### Density and volume per atom for a set of crystals that contain oxygen

Calculations with PBE in VASP were carried out for 16 crystals that contain oxygen. The table gives the resulting density and volume per atom. The mean atomic mass listed in the table is not a calculated result. It follows directly from the chemical formula.

| crystal | structure | density (g/cm³) | volume per atom (Å³) | mean atomic mass (u) |
|---|---|---|---|---|
| OsO | P6/mmm | 13.75 | 12.45 | 103 |
| TaHO2 | P6_3/mmc | 9.52 | 9.33 | 53 |
| BiO | P6mm | 8.04 | 23.24 | 112 |
| LuGe3O | Pm-3m | 7.71 | 17.60 | 82 |
| Zr2PdO6 | Fm-3m | 6.71 | 10.59 | 43 |
| ScNb2O3 | P6/mmm | 6.17 | 12.50 | 46 |
| Sb2Te4O | F-43m | 6.16 | 29.65 | 110 |
| Nb2SnB2O | I4/mmm | 6.10 | 15.53 | 57 |
| Be2Cd2O | P-3m1 | 5.99 | 14.35 | 52 |
| SbTe2O | P6/mmm | 5.97 | 27.30 | 98 |
| ZnO5 | P-6m2 | 4.18 | 9.63 | 24 |
| TeO5 | Cmmm | 3.71 | 15.49 | 35 |
| Al2O3 | P2_1/m | 3.63 | 9.32 | 20 |
| ZrO5 | P4/mmm | 3.49 | 13.59 | 29 |
| RbP2O5 | P6mm | 3.23 | 14.60 | 28 |
| B2O | R-3m | 3.13 | 6.66 | 13 |

In most cases, a crystal with a larger volume per atom also has a higher mean atomic mass. The tendency does not hold for RbP2O5 and TaHO2. Although the volume per atom of RbP2O5 is larger (14.60 Å³, compared with 9.33 Å³), its mean atomic mass of 28 u is lower than the 53 u of TaHO2. Although the volume per atom is almost identical for OsO and ScNb2O3, at 12.45 Å³ and 12.50 Å³, their mean atomic mass differs markedly: 103 u against 46 u.